The electron affinity, ionisation energy and minimum direct gap of films that contain oxygen

Using PBE+D3 in Quantum ESPRESSO 7.5, I worked out the electron affinity, ionisation energy and minimum direct gap for 6 films that contain oxygen, and these calculated values make up the table below. The crystal structures had already been relaxed with PBEsol before these calculations were done.

```json
[
  {"crystal": "LiAlO2(11-20)", "crystal structure": "R-3m", "film": "8.4 Å", "electron affinity (eV)": 2.3, "ionisation energy (eV)": 5.8, "minimum direct gap (eV)": 3.54},
  {"crystal": "SiGeO4(100)", "crystal structure": "P-42_1m", "film": "8.6 Å", "electron affinity (eV)": 5.3, "ionisation energy (eV)": 8.4, "minimum direct gap (eV)": 3.05},
  {"crystal": "MgGeO3(001)", "crystal structure": "C2/c", "film": "10.2 Å", "electron affinity (eV)": 3.7, "ionisation energy (eV)": 6.3, "minimum direct gap (eV)": 2.73},
  {"crystal": "AlInO3(11-20)", "crystal structure": "R3m", "film": "9.7 Å", "electron affinity (eV)": 4.3, "ionisation energy (eV)": 5.7, "minimum direct gap (eV)": 1.46},
  {"crystal": "GeSnO4(100)", "crystal structure": "Cmmm", "film": "12.9 Å", "electron affinity (eV)": 7.1, "ionisation energy (eV)": 7.9, "minimum direct gap (eV)": 0.88},
  {"crystal": "ZnSb2O6(001)", "crystal structure": "P4_2/mnm", "film": "18.7 Å", "electron affinity (eV)": 6.3, "ionisation energy (eV)": 7.1, "minimum direct gap (eV)": 0.82}
]
```

The minimum direct gap ranges from 0.82 eV for ZnSb2O6(001) up to 3.54 eV for LiAlO2(11-20). On the whole, crystals with a larger minimum direct gap have a smaller electron affinity, although the pattern is not perfect. One exception concerns SiGeO4(100) and MgGeO3(001). The minimum direct gap is larger for SiGeO4(100) (3.05 eV) than for MgGeO3(001) (2.73 eV), while the electron affinity of SiGeO4(100), at 5.3 eV, is larger than that of MgGeO3(001), at 3.7 eV.